## The density, mean nearest-neighbour distance and minimum direct gap of crystals that contain phosphorus

Below are calculated density, mean nearest-neighbour distance and minimum direct gap for 16 crystals that contain phosphorus. The calculations used PBE+D3(BJ) and ran in CP2K.

| crystal | density (g/cm³) | mean nearest-neighbour distance (Å) | minimum direct gap (eV) |
|---|---|---|---|
| BP (zinc blende) | 3.0 | 1.950 | 3.46 |
| AlB3P4 (P-6m2) | 2.2 | 1.980 | 0.52 |
| Al2PN (Pmn2_1) | 2.8 | 2.014 | 0.30 |
| Al4AsP3 (P-43m) | 2.7 | 2.378 | 1.35 |
| Al2GaAsP2 (P3m1) | 3.4 | 2.378 | 1.69 |
| AlGa2In2P5 (R3m) | 4.1 | 2.398 | 0.85 |
| Al5As3P2 (R3m) | 3.2 | 2.400 | 2.17 |
| Ga4As3P (Cm) | 5.0 | 2.411 | 0.62 |
| Al4As3P (Pmm2) | 3.4 | 2.412 | 1.44 |
| Ga4As3P (P-4m2) | 5.0 | 2.433 | 0.63 |
| Bi4PBrO4 (C2/m) | 8.7 | 2.442 | 0.20 |
| AlIn2P3 (P3m1) | 4.1 | 2.450 | 1.18 |
| LuAgPF (R3m) | 8.3 | 2.453 | 0.85 |
| SrZn2P2 (P-3m1) | 4.6 | 2.556 | 0.94 |
| In4AsP3 (R3m) | 4.9 | 2.570 | 0.18 |
| BaCd2P2 (P-3m1) | 5.5 | 2.784 | 0.72 |

In most cases, the crystal with the higher density also has the larger mean nearest-neighbour distance. Ga4As3P (Cm) and AlIn2P3 go against the trend. The density is 5.0 g/cm³ for Ga4As3P (Cm) and 4.1 g/cm³ for AlIn2P3. But the mean nearest-neighbour distance is 2.411 Å for Ga4As3P (Cm) and 2.450 Å for AlIn2P3, so it is smaller for Ga4As3P (Cm). At the top for mean nearest-neighbour distance stands BaCd2P2, with 2.784 Å. At the bottom stands BP, with 1.950 Å.